# Results for crystals of space group P3m1: elastic constant C13, effective hole mass, lattice parameter a and Debye temperature

This table records the elastic constant C13, effective hole mass, lattice parameter a and Debye temperature obtained for 11 crystals of space group P3m1. All values were calculated with r2SCAN in VASP.

\begin{tabular}{lrrrr}
\hline
crystal & C13 (GPa) & hole mass (mₑ) & a (Å) & elastic Debye temperature (K) \\
\hline
B3P2N & 59.03 & 0.301 & 3.0268 & 1088.5 \\
YScAlN3 & 93.44 & 0.432 & 3.1938 & 731.8 \\
MgZrN2 & 75.69 & 0.577 & 3.2825 & 570.8 \\
GaIn2N3 & 87.93 & 0.170 & 3.4197 & 429.9 \\
AlIn3N4 & 97.95 & 0.249 & 3.4319 & 443.7 \\
GaBP2 & 36.50 & 0.319 & 3.5078 & 621.0 \\
Ga2InP3 & 41.23 & 0.234 & 3.9563 & 390.6 \\
GaAlAs2 & 31.63 & 0.215 & 4.0008 & 371.0 \\
Al3SbAsP & 35.68 & 0.266 & 4.0794 & 392.2 \\
MgSnPbSe3 & 41.39 & 0.182 & 4.1608 & 242.3 \\
GaAlSb2 & 23.67 & 0.125 & 4.3411 & 279.8 \\
\hline
\end{tabular}

At 97.95 GPa, AlIn3N4 showed the highest elastic constant C13 of the table. GaAlSb2 showed the lowest elastic constant C13, at 23.67 GPa. Crystals with a higher elastic constant C13 mostly had a smaller lattice parameter a. AlIn3N4 and B3P2N did not follow this tendency. AlIn3N4 had the higher elastic constant C13 of the two (97.95 GPa against 59.03 GPa), but its lattice parameter a of 3.4319 Å was larger than the 3.0268 Å of B3P2N. MgSnPbSe3 and GaBP2 formed a further exception: MgSnPbSe3 had the higher elastic constant C13 of the two (41.39 GPa against 36.50 GPa), yet its lattice parameter a of 4.1608 Å was larger than the 3.5078 Å of GaBP2.